**Calculated densities of states near the Fermi level for crystals that contain tungsten**

The table below gives the densities of states near the Fermi level of 10 crystals that contain tungsten, calculated with TPSS in VASP. The crystal structures were relaxed beforehand with PBE, a different method from the one used for the values here. The mean atomic mass is not a calculated result but follows directly from the chemical formula.

```
crystal          DOS within 0.2 eV of the Fermi level (states/eV per atom)  mean atomic mass (u)
NbW (P2_1/m)                                                          0.67                 138.4
Ta2W3N5 (P-6m2)                                                       0.35                  98.3
Ti3WSi4 (Pmm2)                                                        0.49                  55.0
WMoN2 (P3m1)                                                          0.34                  77.0
ZrHfW4 (F-43m)                                                        0.42                 167.5
WC (WC type)                                                          0.14                  97.9
WO2 (P4_2/mnm)                                                        0.26                  71.9
VW2N3 (R32)                                                           0.55                  76.8
TaW4 (Fmmm)                                                           0.40                 183.3
W3Si5Ge (Cm)                                                          0.11                  85.0
```

In this table the mean atomic mass and the density of states near the Fermi level vary without any obvious connection to one another. At 0.67 states/eV per atom, the density of states near the Fermi level of NbW exceeds that of every other entry, and at 0.11 states/eV per atom, the density of states near the Fermi level of W3Si5Ge is below all the rest.